# Calculated formation energy, density and mean nearest-neighbour distance of crystals of two elements

For 10 crystals of two elements, the formation energy, density and mean nearest-neighbour distance were computed at the PBE level with VASP. The results are collected in the table.

| crystal | structure | formation energy (eV/atom) | density (g/cm³) | mean nearest-neighbour distance (Å) |
|---|---|---|---|---|
| SrPd5 | P6/mmm | −0.37 | 8.99 | 2.7915 |
| AgMo5 | P2/m | 0.23 | 10.10 | 2.6972 |
| AgMo3 | Fm-3m | 0.58 | 10.10 | 2.7580 |
| Sn15C | Amm2 | 0.20 | 5.54 | 2.7093 |
| MoO2 | I4_1md | −1.94 | 6.29 | 1.9812 |
| Mo2C | Pbcn | −0.19 | 9.01 | 2.1016 |
| Au2Sn | P6_3/mmc | −0.03 | 13.53 | 2.8790 |
| Cu3As | Cu3Au type | 0.03 | 8.33 | 2.6547 |
| W6C5 | C2/m | 0.09 | 15.86 | 2.1572 |
| ZrHf | C2/m | 0.00 | 9.77 | 3.1422 |

No systematic connection is found between the mean nearest-neighbour distance and the density of the crystals listed.